Below are calculated values of the electronic permittivity and maximum zone-centre phonon frequency without LO shift for 9 crystals that contain tin, obtained with PBE in VASP. Unlike the other columns, the mean atomic mass comes straight from the chemical formula and was not calculated.

| crystal | structure | mean atomic mass (u) | electronic relative permittivity | max. phonon at Γ, no LO shift (cm⁻¹) |
|---|---|---|---|---|
| SnSiO4 | I4_1md | 35.1 | 4.07 | 825.81 |
| SnSiO4 | P2_1 | 35.1 | 2.58 | 1085.89 |
| TiSnO4 | Cmmm | 38.4 | 5.85 | 734.99 |
| TiSnO4 | Pmma | 38.4 | 2.75 | 946.18 |
| Sr2TiSnO6 | P4/mbm | 43.8 | 5.17 | 749.26 |
| SnF2 | P4_12_12 | 52.2 | 3.21 | 407.58 |
| HfSnO4 | I4_1md | 60.2 | 4.60 | 752.94 |
| SnS2 | I-42d | 60.9 | 5.18 | 337.66 |
| SnPbO3 | R32 | 74.8 | 6.34 | 567.62 |

As a rule, though not in every case, the crystals with a higher electronic permittivity are those with a lower maximum zone-centre phonon frequency without LO shift. Sr2TiSnO6 and SnF2 go against this tendency: with an electronic permittivity of 5.17, Sr2TiSnO6 exceeds SnF2 (3.21) in this respect, yet its maximum zone-centre phonon frequency without LO shift, 749.26 cm⁻¹, is higher than that of SnF2, 407.58 cm⁻¹.